For 13 crystals that contain scandium, the table gives the mean nearest-neighbour distance and effective electron mass. These are calculated values, obtained with LDA in SIESTA.

| crystal | mean nearest-neighbour distance (Å) | electron mass (mₑ) |
|---|---|---|
| Sc3BN4 (Cmc2_1) | 1.8327 | 0.700 |
| ScAl6GaN8 (P1) | 1.8897 | 0.320 |
| ScAl5N6 (P3m1) | 1.8977 | 0.928 |
| ScAlGaInO6 (R3) | 1.9398 | 0.354 |
| ScInO3 (P6_3/mmc) | 2.0610 | 0.300 |
| Sc2Ga2InN5 (Imm2) | 2.1427 | 0.344 |
| BaCaScTaO6 (F-43m) | 2.1464 | 0.513 |
| Sc2Ge2O5 (P-3m1) | 2.1701 | 0.588 |
| Sc2InN3 (I4/mmm) | 2.1971 | 0.268 |
| Sc2InN3 (C2/m) | 2.2146 | 0.412 |
| ScAgSeS (Cc) | 2.4468 | 0.832 |
| ScGe2SbS5 (P3m1) | 2.6005 | 0.735 |
| ScGeSe2I (I-4m2) | 2.6523 | 0.197 |

There is no clear trend linking the mean nearest-neighbour distance to the effective electron mass in this set. A similar mean nearest-neighbour distance does not guarantee a similar effective electron mass. Compare ScAl6GaN8 (1.8897 Å, 0.320 mₑ) with ScAl5N6 (1.8977 Å, 0.928 mₑ). Averaged over the 5 crystals that contain indium, the effective electron mass is 0.336 mₑ, compared with 0.602 mₑ for the rest. At 0.928 mₑ, ScAl5N6 tops the table in effective electron mass, while ScGeSe2I sits at the bottom with 0.197 mₑ.